# Calculated elastic constant C12, elastic constant C13 and Young's modulus of crystals of four elements

The table lists the elastic constant C12, elastic constant C13 and Young's modulus of 10 crystals of four elements, calculated with SevenNet-l3i5 in SevenNet. The mean atomic mass is not a calculated result but follows directly from the formula.

```
crystal	mean atomic mass (u)	C12 (GPa)	C13 (GPa)	Young's modulus (GPa)
LaYCu2Sb4 (P4mm)	105.2	52.01	50.3	63.1
Mn3GaCo3Pb (P4mm)	77.3	10.61	82.3	158.0
Zr3Cu3PdSi2 (P-62m)	69.7	79.92	115.2	130.3
BaSrHf2O6 (P4/mmm)	67.8	81.16	79.3	241.5
Cu6PdRuN2 (P4/mmm)	61.7	156.40	145.9	138.8
Co2NiPtSi8 (R3m)	49.7	130.55	137.0	81.5
CoNiRu2Si8 (R3m)	45.4	138.37	154.5	69.3
FeNiRu2Si8 (R3m)	45.1	130.70	141.2	60.1
Ti3Nb3Si2C4 (P3m1)	43.9	134.08	136.3	251.0
Li2TaNbO6 (P4/m)	38.4	105.36	47.8	227.7
```

The elastic constant C13 is highest for CoNiRu2Si8, at 154.5 GPa, and lowest for Li2TaNbO6, at 47.8 GPa. Where the elastic constant C12 is higher, the elastic constant C13 is usually higher too, although the relation is not strict.

The tendency does not hold for Li2TaNbO6 and Mn3GaCo3Pb. Although Li2TaNbO6 has a higher elastic constant C12 (105.36 GPa, against 10.61 GPa for Mn3GaCo3Pb), its elastic constant C13 of 47.8 GPa is lower than the 82.3 GPa of Mn3GaCo3Pb. The 5 crystals that contain silicon have a mean elastic constant C13 of 136.8 GPa. For the remainder the mean is 81.1 GPa. Not all of these crystals need be possible to make. Calculations like these do not decide that, and some exist only on paper.